This table gives volume per atom, density and formation energy for 10 crystals of space group Pnma. Calculations done in UPET at the PET-MAD-S 1.6 level.

| crystal | volume per atom (Å³) | density (g/cm³) | formation energy (eV/atom) |
|---|---|---|---|
| ZrGe | 18.9 | 7.19 | -0.88 |
| CsPbBr3 | 38.5 | 5.01 | -1.62 |
| ZrTe | 24.9 | 7.31 | -1.05 |
| CaZrTe3 | 31.2 | 5.46 | -1.32 |
| PbCl2 | 26.8 | 5.74 | -1.41 |
| Pd3B | 12.8 | 10.72 | -0.27 |
| SnAs2S4 | 23.9 | 3.94 | -0.23 |
| ZrAs2 | 19.3 | 6.92 | -0.95 |
| HfMoSi | 16.5 | 10.17 | -0.74 |
| Pd3P | 14.6 | 9.94 | -0.52 |

Largest value of density is for Pd3B (10.72 g/cm³). Smallest is for SnAs2S4 (3.94 g/cm³). Crystals with a higher density mostly have a smaller volume per atom. Not without exceptions. One case that does not fit: ZrTe against ZrAs2. The density of ZrTe is higher (7.31 g/cm³ against 6.92 g/cm³). Its volume per atom is larger (24.9 Å³ against 19.3 Å³). ZrTe has the larger volume per atom, yet it is denser than ZrAs2. Its atoms are heavier on average: 109.41 u against 80.36 u. Density is mean atomic mass over volume per atom, so this explains it.